# Crystals that contain titanium: calculated band gap and isotopically pure lattice thermal conductivity at 300 K

This table gives the band gap and isotopically pure lattice thermal conductivity at 300 K for 7 crystals that contain titanium. The values come from calculations with PBEsol, done in VASP.

<table>
<tr><th>crystal</th><th>band gap (eV)</th><th>lattice thermal conductivity at 300 K, single isotopes (W/(m K))</th></tr>
<tr><td>Hf3TiO8 (P-43m)</td><td>3.399</td><td>4.1</td></tr>
<tr><td>Zr2TiGeO8 (I-4)</td><td>3.169</td><td>5.6</td></tr>
<tr><td>Ba2HfTiO6 (P4mm)</td><td>2.416</td><td>6.4</td></tr>
<tr><td>ZrTiGe2O8 (Immm)</td><td>1.387</td><td>9.4</td></tr>
<tr><td>TiNiGe (half-Heusler)</td><td>0.647</td><td>27.4</td></tr>
<tr><td>TiPtSi (half-Heusler)</td><td>0.896</td><td>32.5</td></tr>
<tr><td>TiPdSi (half-Heusler)</td><td>0.817</td><td>34.7</td></tr>
</table>

Most crystals with a larger band gap have a lower isotopically pure lattice thermal conductivity at 300 K. The rule is not strict. Compare TiPtSi with TiNiGe. The band gap is larger for TiPtSi (0.896 eV) than for TiNiGe (0.647 eV). Still, the isotopically pure lattice thermal conductivity at 300 K of TiPtSi is higher, at 32.5 W/(m K) against 27.4 W/(m K).

Not every crystal here has been made. Calculations of this kind cannot tell whether it can be. Some are known only on paper.